# Calculated band gaps: crystals that contain carbon

The table below collects the band gaps for 11 crystals that contain carbon, computed with LDA in GPAW. One thing to keep in mind is that the structures were relaxed beforehand with a different method, HSE06+D3. As for the mean atomic mass, that's read straight off the formula rather than computed. Calculated with LDA, band gaps usually fall short of the measured ones.

```
crystal           band gap (eV)  mean atomic mass (u)
H4C8N (P-1)               1.490                   8.8
RuC3Br2O3 (C2/m)          2.082                  38.3
CuC2N3 (Cmcm)             2.412                  21.6
H3C5 (P2_1/c)             2.474                   7.9
CuCN (P6mm)               2.667                  29.9
H4C5 (P2_1/c)             3.042                   7.1
CS2 (rutile)              3.138                  25.4
FeC5O5 (C2/c)             3.576                  17.8
CdH6C2 (P2_1/c)           3.749                  15.8
CO2 (rutile)              6.317                  14.7
CO2 (Pbcn)                6.342                  14.7
```

Knowing the mean atomic mass of one of these crystals wouldn't let us guess its band gap with any confidence. Here's one grouping: 4 crystals that contain oxygen, with a mean band gap of 4.579 eV, and the others, with a mean of 2.710 eV.